Computed maximum zone-centre phonon frequency without LO shift, density and volume per atom for a set of crystals that contain tungsten

For 10 crystals that contain tungsten, the maximum zone-centre phonon frequency without LO shift, density and volume per atom were calculated with PET-MAD-S 1.6, using UPET 0.3.1, and are listed below. Unlike the other columns, the mean atomic mass comes directly from the formula.

| crystal | structure | max. phonon at Γ, no LO shift (cm⁻¹) | mean atomic mass (u) | density (g/cm³) | volume per atom (Å³) |
|---|---|---|---|---|---|
| Nb2W3 | C2/m | 209.0 | 147 | 14.62 | 16.744 |
| W3MoSe12 | P4 | 365.9 | 100 | 5.79 | 28.569 |
| NbW4MoC6 | P-6m2 | 787.3 | 83 | 12.89 | 10.695 |
| HfWS5 | I4mm | 535.5 | 75 | 3.64 | 34.069 |
| WMo3N4 | P6_3mc | 615.7 | 66 | 10.90 | 10.054 |
| ZrW3O8 | P1 | 732.6 | 64 | 10.10 | 10.557 |
| K2TlWF6 | Fm-3m | 507.5 | 58 | 4.87 | 19.797 |
| WMoO6 | P2_1 | 996.9 | 47 | 5.69 | 13.706 |
| W2SO9 | P4/mmm | 1018.8 | 45 | 6.07 | 12.393 |
| CrWTeO9 | P3m1 | 1007.0 | 42 | 5.43 | 12.941 |

Ordering the crystals by maximum zone-centre phonon frequency without LO shift shows that the mean atomic mass is generally lower where the maximum zone-centre phonon frequency without LO shift is higher. The tendency does not hold for NbW4MoC6 compared with K2TlWF6. Although the maximum zone-centre phonon frequency without LO shift of NbW4MoC6 is higher, at 787.3 cm⁻¹ against 507.5 cm⁻¹, its mean atomic mass of 83 u is higher than the 58 u of K2TlWF6. Splitting the table gives 4 crystals that contain oxygen, with a mean maximum zone-centre phonon frequency without LO shift of 938.8 cm⁻¹. The other crystals average 503.5 cm⁻¹.